# Calculated band gap, mean nearest-neighbour distance and density of crystals of space group P-3c1

For 8 crystals of space group P-3c1, we collect here the band gap, mean nearest-neighbour distance and density as calculated with PBE using VASP. As a rule, volumes from PBE come out a little larger than measured, which makes the densities a little too low.

| crystal | band gap (eV) | mean nearest-neighbour distance (Å) | density (g/cm³) |
|---|---|---|---|
| CaIn2Si2O8 | 2.728 | 1.754 | 3.795 |
| CaAl2Si2O8 | 4.732 | 1.709 | 2.686 |
| Sc2CdSi2O8 | 3.727 | 1.743 | 3.381 |
| Mg3Au | 0.000 | 2.790 | 5.507 |
| CaSc2Si2O8 | 4.769 | 1.748 | 2.692 |
| Ta2Fe4O9 | 0.000 | 1.996 | 7.178 |
| MgSc2Si2O8 | 4.862 | 1.726 | 2.861 |
| BaSc2Si2O8 | 4.548 | 1.777 | 3.073 |

The mean nearest-neighbour distance and the density tend to rise together, with a larger mean nearest-neighbour distance generally accompanied by a higher density. Not every crystal follows this pattern. Compare Mg3Au and Ta2Fe4O9, whose mean nearest-neighbour distance values are 2.790 Å and 1.996 Å, respectively. Although the mean nearest-neighbour distance of Mg3Au is larger, its density (5.507 g/cm³) is lower than that of Ta2Fe4O9 (7.178 g/cm³). The mean nearest-neighbour distance spans from 1.709 Å for CaAl2Si2O8 up to 2.790 Å for Mg3Au.